For 12 crystals of space group P4mm, the formation energy, density and lattice parameter a were calculated with rVV10, using the unnamed code, and are listed below. The mean atomic mass requires no calculation. It is fixed by the formula.

```
crystal,mean atomic mass (u),formation energy (eV/atom),density (g/cm³),a (Å)
GeSnPb2F8,63,-2.4091,6.65,4.3162
SrSnO2,60,-2.1081,5.57,4.2066
ZnSnO2,54,-1.2568,5.16,3.9196
ZnPbO2,76,-1.1721,7.62,4.0464
ZnGeO2,43,-1.1392,4.65,3.8381
In2CdSnO4,66,-1.1040,6.01,3.9905
CdPbO2,88,-1.0226,7.87,4.2906
ZnCdO2,52,-0.9686,6.17,4.0908
Mn2SeS,55,-0.5530,4.39,3.9736
MgCd3Sn2S6,66,-0.4934,4.26,5.0566
MgCd3Sn2Se6,89,-0.3185,5.19,5.2980
PtGeSe2,106,-0.0316,7.65,4.8104
```

MgCd3Sn2Se6 shows the largest lattice parameter a in the table, 5.2980 Å. The smallest lattice parameter a, 3.8381 Å, belongs to ZnGeO2. Across the table, the mean atomic mass mostly increases with the lattice parameter a. Compared with ZnPbO2, GeSnPb2F8 has a larger lattice parameter a (4.3162 Å against 4.0464 Å) but a mean atomic mass that is lower (63 u against 76 u). This pair runs against the tendency. The comparison of SrSnO2 with In2CdSnO4 gives a further exception. Although the lattice parameter a of SrSnO2 is larger (4.2066 Å against 3.9905 Å), its mean atomic mass is lower than that of In2CdSnO4 (60 u against 66 u).